Computed static permittivity, heat capacity at 300 K and refractive index of crystals that contain oxygen

Using PBEsol in Quantum ESPRESSO, we calculated the static permittivity, heat capacity at 300 K and refractive index of 13 crystals that contain oxygen, which the table below summarizes.

\begin{tabular}{lrrrr}
\hline
crystal & structure & static relative permittivity & isobaric heat capacity at 300 K (J/(K·mol of atoms)) & long-wavelength refractive index \\
\hline
CdCO3 & R-3c & 11 & 16.4 & 1.85 \\
NaLiNb2O6 & R3 & 40 & 19.8 & 2.31 \\
TiO2 & P2\_1/c & 27 & 18.1 & 2.76 \\
SiO2 & P4\_12\_12 & 4 & 15.4 & 1.51 \\
SiO2 & I-42d & 4 & 15.1 & 1.50 \\
KO & P6\_3/mmc & 9 & 22.7 & 1.63 \\
MgZnO2 & Cm & 8 & 19.3 & 1.94 \\
ZrO2 & P2\_1/c & 21 & 19.0 & 2.30 \\
SiO2 & P3\_221 & 5 & 15.2 & 1.58 \\
BeO & wurtzite & 7 & 12.9 & 1.76 \\
SiGeO4 & I4\_1md & 13 & 15.9 & 1.97 \\
BPO4 & I-4 & 5 & 13.3 & 1.62 \\
InHO2 & Pmn2\_1 & 13 & 15.5 & 2.07 \\
\hline
\end{tabular}

Values of the heat capacity at 300 K lie between 12.9 J/(K·mol of atoms), for BeO, and 22.7 J/(K·mol of atoms), for KO. Where the static permittivity is higher, the heat capacity at 300 K is usually higher too. TiO2 departs from this trend. Its static permittivity is higher than that of KO (27 against 9), yet its heat capacity at 300 K is lower (18.1 J/(K·mol of atoms) against 22.7 J/(K·mol of atoms)).